18 crystals of four elements were calculated with SevenNet-0+D3(BJ) in SevenNet 0.13.0. The table gives their formation energy and volume per atom. The mean atomic mass is derived from the composition alone, not from the calculations.

```
crystal       structure  formation energy (eV/atom)  mean atomic mass (u)  volume per atom (Å³)
Ga4GeSb2Te         Fmm2                       -0.10                    90                 27.80
PrBiTe2Cl2         P4mm                       -1.36                   113                 28.03
HfSiGe2O8          C2/m                       -2.41                    40                  9.80
ZrHfGe2O8          C222                       -2.51                    45                 12.65
CaHf2SnO6          Amm2                       -3.02                    61                 13.99
TaBi2SbO8            Cm                       -1.90                    71                 13.65
CaTaSbO6          F-43m                       -2.39                    49                 13.49
ScSb3Te4Se2         R3m                       -0.51                   108                 28.84
AlGa3Sb2As2        P3m1                       -0.20                    79                 25.52
ZnCdHgTe3          P3m1                       -0.28                   127                 32.49
CsRbBi2F8          P2/m                       -2.60                    66                 19.09
LaY2Sc3O9            Cm                       -3.55                    40                 12.89
MgAlInO4           Imma                       -2.47                    33                 11.30
Sb2As2Te3Se3         Cm                       -0.14                   101                 26.71
Li6PBrO5          F-43m                       -2.28                    18                 10.83
AlGaIn2O6            Cm                       -2.00                    42                 11.86
NbPb2BiO6          Amm2                       -1.68                    81                 17.09
Hf2SiSnO8         I-4m2                       -2.86                    53                 12.00
```

The mean atomic mass and the volume per atom tend to increase together across the table. Counterexample: Hf2SiSnO8, mean atomic mass 53 u, volume per atom 12.00 Å³, against LaY2Sc3O9, mean atomic mass 40 u, volume per atom 12.89 Å³. The mean atomic mass is higher for Hf2SiSnO8, the volume per atom smaller. The volume per atom is largest for ZnCdHgTe3 at 32.49 Å³ and smallest for HfSiGe2O8 at 9.80 Å³. For the remaining entries the mean volume per atom is 14.17 Å³, against 28.77 Å³ for the 5 that contain tellurium.